**Crystals of space group Imma that contain fluorine: maximum atomic spin moments**

The table below lists the maximum atomic spin moments of 10 crystals of space group Imma that contain fluorine, calculated with r2SCAN in VASP 6.6.1. All calculations start from geometries relaxed with PBE+U. The mean atomic mass is derived from the formula alone and does not come from the calculations.

| crystal | mean atomic mass (u) | max. spin moment of an atom (μB) |
|---|---|---|
| GaTl2CoF7 | 61 | 2.78 |
| MgTl2NiF7 | 57 | 1.75 |
| CsMnTlF6 | 56 | 4.52 |
| RbMnPtF5 | 54 | 4.60 |
| CsNiRhF6 | 45 | 1.75 |
| RbMn2F5 | 36 | 4.60 |
| Na2MnRhF7 | 31 | 4.56 |
| KZnCrF6 | 30 | 2.87 |
| KCrNiF6 | 29 | 2.86 |
| Na2MgCrF7 | 23 | 2.87 |

A similar maximum atomic spin moment does not imply a similar mean atomic mass: RbMnPtF5 (4.60 μB) and Na2MnRhF7 (4.56 μB) have values of the mean atomic mass of 54 u and 31 u. The table does not suggest any clear connection between the maximum atomic spin moment and the mean atomic mass.